# Crystals that contain hafnium, calculated Poisson's ratio, maximum zone-centre phonon frequency without LO shift and shear modulus

The table below lists Poisson's ratio, maximum zone-centre phonon frequency without LO shift and shear modulus for 19 crystals that contain hafnium, calculated with SevenNet-l3i5 in SevenNet 0.13.0.

```
crystal     structure  Poisson's ratio  max. phonon at Γ, no LO shift (cm⁻¹)  shear modulus (GPa)
HfTiMo2          P2/m           0.4231                                   240                   26
HfFe2W         P4/mmm           0.3968                                   214                   42
ZrHfWN3          P3m1           0.3905                                   509                   71
HfNbCrN3         P3m1           0.3785                                   589                   52
ZrHfGe2O8          Pm           0.3529                                   841                   29
HfTiInCuO6         R3           0.3392                                   629                   46
HfMoSiC           R3m           0.3328                                   583                   70
HfPbO2F2          R3m           0.3259                                   614                   39
CsRbHfCl6       F-43m           0.3251                                   317                    4
Hf2SiGeO8         I-4           0.3237                                   813                   90
ZrHfVN3          Imm2           0.3178                                   536                  104
Zr3HfNbN5        Imm2           0.3152                                   511                  111
Zr3HfN4        P4/mmm           0.2901                                   500                  121
Zr2HfN3         P-3m1           0.2851                                   487                  124
HfMo2N3      P6_3/mmc           0.2837                                   597                   93
Hf2TaC2N        P-3m1           0.2796                                   605                  138
ZrHf3Si8         Amm2           0.2692                                   411                   71
BaHfAl2O6      P4/mmm           0.2580                                   954                  108
Ba3HfSn2O9     P4/mmm           0.2363                                   682                   93
```

Poisson's ratio and shear modulus tend to move in opposite directions: where Poisson's ratio is higher, shear modulus is usually lower. ZrHfWN3 and CsRbHfCl6 do not fit this pattern. Poisson's ratio is higher for ZrHfWN3 (0.3905 against 0.3251), while its shear modulus is higher (71 GPa against 4 GPa). The same deviation appears for Zr3HfNbN5 and ZrHf3Si8. With 0.3152 against 0.2692, the Poisson's ratio of Zr3HfNbN5 is higher. Its shear modulus, 111 GPa, is nevertheless higher than that of ZrHf3Si8, 71 GPa. The Poisson's ratio of CsRbHfCl6 is 0.3251, close to 0.3237 for Hf2SiGeO8. Their shear modulus values, 4 GPa and 90 GPa, are clearly apart. Mean shear modulus is 102 GPa for the 8 crystals that contain nitrogen and 56 GPa for the rest. At the top of the shear modulus range is Hf2TaC2N with 138 GPa. At the bottom is CsRbHfCl6 with 4 GPa.

Calculations like these say nothing about whether every crystal here can be made, and some are known only on paper.